I calculated the c-axis Drude plasma energy and lattice parameter a of 12 crystals of space group P3m1 that contain nitrogen with PBE, using VASP, and collected the results in the table below. The mean atomic mass is not a result of the calculations. It follows directly from each formula.

| crystal | c-axis Drude plasma energy (eV) | mean atomic mass (u) | a (Å) |
|---|---|---|---|
| AlMoN2 | 3.50 | 38 | 3.02 |
| NbAlN2 | 3.06 | 37 | 3.16 |
| TaMoN | 7.03 | 97 | 3.10 |
| Ti2VCN2 | 4.85 | 31 | 2.99 |
| HfNbCN | 4.10 | 74 | 3.08 |
| ZrWN | 5.22 | 96 | 3.16 |
| HfTaCN | 4.72 | 96 | 3.08 |
| NbRuCN | 2.94 | 55 | 2.96 |
| HfWCN | 1.34 | 97 | 3.00 |
| HfTi2CN2 | 5.16 | 52 | 3.11 |
| Hf2TiC2N | 4.03 | 74 | 3.20 |
| Hf2VCN2 | 3.14 | 75 | 3.17 |

The c-axis Drude plasma energy ranges from 1.34 eV for HfWCN up to 7.03 eV for TaMoN. I could not find a clear link between the c-axis Drude plasma energy and the lattice parameter a in these data.